Results for crystals that contain mercury: mean nearest-neighbour distance and bulk modulus

The table lists 6 crystals that contain mercury with their mean nearest-neighbour distance and bulk modulus. We calculated these values with rev-vdW-DF2, using CP2K.

```
crystal            mean nearest-neighbour distance (Å)  bulk modulus (GPa)
HgCl (I4/mmm)                                   2.4930               22.13
CdHgS2 (P3m1)                                   2.5690               54.49
CdHg4S5 (I-4m2)                                 2.5837               53.53
Hg2SeS (P-4m2)                                  2.6302               48.53
Hg2TeSe (R3m)                                   2.7516               39.21
Hg5Te4Se (I4/mmm)                               2.9699               49.46
```

Hg5Te4Se has the largest mean nearest-neighbour distance in the table, at 2.9699 Å. HgCl has the smallest, at 2.4930 Å. The table gives no clear link between the mean nearest-neighbour distance and the bulk modulus.